Calculated ionisation energy and minimum direct gap for 7 sheets that contain hafnium. Method LDA, program SIESTA. Structures relaxed beforehand with PBE+D3(BJ).

```
crystal                       form  ionisation energy (eV)  minimum direct gap (eV)
HfSe2      turned 180°, Se over Se                   6.442                      0.9
HfSn2Se6              single layer                   6.075                      0.8
Zr2HfSe6                  2 layers                   5.702                      1.1
ZrHf3Se8                  2 layers                   5.697                      0.3
ZrHfSnSe6                 2 layers                   6.013                      0.8
ZrHfSe4                   2 layers                   5.690                      0.3
HfS2                      2 layers                   6.489                      1.8
```

In most rows a larger minimum direct gap goes with a higher ionisation energy. Zr2HfSe6 and HfSn2Se6 go against the trend. Minimum direct gap: 1.1 eV and 0.8 eV. Ionisation energy: 5.702 eV and 6.075 eV, so the ionisation energy of Zr2HfSe6 is lower. Averaged over the 4 crystals that contain zirconium, the minimum direct gap is 0.6 eV. Over the rest it is 1.2 eV.